Elastic constant C44, mean nearest-neighbour distance, shear modulus and elastic constant C11 of crystals that contain molybdenum: calculated values

The values in the table are the elastic constant C44, mean nearest-neighbour distance, shear modulus and elastic constant C11 of 12 crystals that contain molybdenum, each calculated with EAM in LAMMPS 22 Jul 2025.

| crystal | structure | C44 (GPa) | mean nearest-neighbour distance (Å) | shear modulus (GPa) | C11 (GPa) |
|---|---|---|---|---|---|
| Pt5Mo | P-62m | 31.91 | 2.753 | 49.58 | 343.1 |
| TaAlWMo | F-43m | 83.01 | 2.802 | 68.24 | 273.6 |
| ZrMo2 | cubic Laves | 89.48 | 2.831 | 89.74 | 347.6 |
| TiMo3 | Pm-3n | 92.53 | 2.613 | 110.26 | 417.9 |
| FeMo2 | P-3m1 | 93.44 | 2.636 | 99.83 | 337.2 |
| TaMo2 | CdI2 type | 99.26 | 2.758 | 103.34 | 384.2 |
| CoMo | CsCl type | 99.90 | 2.611 | 76.90 | 255.3 |
| Ta2Mo3 | I4/mmm | 101.34 | 2.764 | 94.96 | 339.2 |
| TiMo2 | I4/mmm | 103.49 | 2.749 | 96.14 | 329.6 |
| TiMo8 | I4/mmm | 109.30 | 2.719 | 113.25 | 392.4 |
| TaWMo2 | Heusler | 115.45 | 2.765 | 112.06 | 396.6 |
| W3Mo4 | R3m | 141.99 | 2.731 | 137.47 | 473.5 |

Broadly, the crystals with the higher shear moduli were also those with the higher elastic constants C44. One exception was TiMo3 compared with Ta2Mo3. Its shear modulus was higher, at 110.26 GPa versus 94.96 GPa, but its elastic constant C44, at 92.53 GPa, was lower than the 101.34 GPa of Ta2Mo3. At one end of the range was W3Mo4, with an elastic constant C44 of 141.99 GPa. At the other was Pt5Mo, with 31.91 GPa.